Using Quantum ESPRESSO at the PBE+D3(BJ) level, we have calculated the formation energy and band gap of 11 crystals that contain selenium. The results are collected in the table below. The column for mean atomic mass is taken from the formula and is not a result of the calculations.

| crystal | structure | formation energy (eV/atom) | band gap (eV) | mean atomic mass (u) |
|---|---|---|---|---|
| Sn3Se4S2 | R3 | −0.4150 | 0.5 | 81.8 |
| LiAlSe2 | R-3m | −1.0555 | 1.5 | 48.0 |
| As8Se9 | R-3m | −0.1092 | 0.0 | 77.1 |
| AlGa2In3Se4S2 | Cm | −0.5783 | 0.9 | 74.2 |
| BiSe | P-3m1 | −0.3325 | 0.0 | 144.0 |
| MgSe3N | R-3 | −0.0502 | 0.0 | 55.0 |
| AlCuSeO | R3m | −0.8262 | 0.0 | 46.4 |
| Li2H2SeO | Pm | −1.0248 | 2.0 | 18.5 |
| Al2GaIn9Te3Se9 | P31m | −0.4256 | 0.5 | 93.8 |
| PbBi6Se10 | R-3m | −0.4179 | 0.2 | 132.4 |
| In8TeSe6S | R3m | −0.4592 | 0.3 | 97.0 |

A higher formation energy is, for the most part, accompanied by a smaller band gap. One exception is Sn3Se4S2 relative to AlCuSeO. The formation energy is −0.4150 eV/atom for Sn3Se4S2 and −0.8262 eV/atom for AlCuSeO, but the band gap of Sn3Se4S2, 0.5 eV, is larger than the 0.0 eV of AlCuSeO.

Averaged over the 4 crystals that contain aluminium, the formation energy is −0.7214 eV/atom. For the other crystals the mean is −0.4013 eV/atom. The highest formation energy in the table belongs to MgSe3N (−0.0502 eV/atom), and the lowest to LiAlSe2 (−1.0555 eV/atom). Calculations of this kind do not establish whether all of these crystals can be synthesised, and some exist only on paper.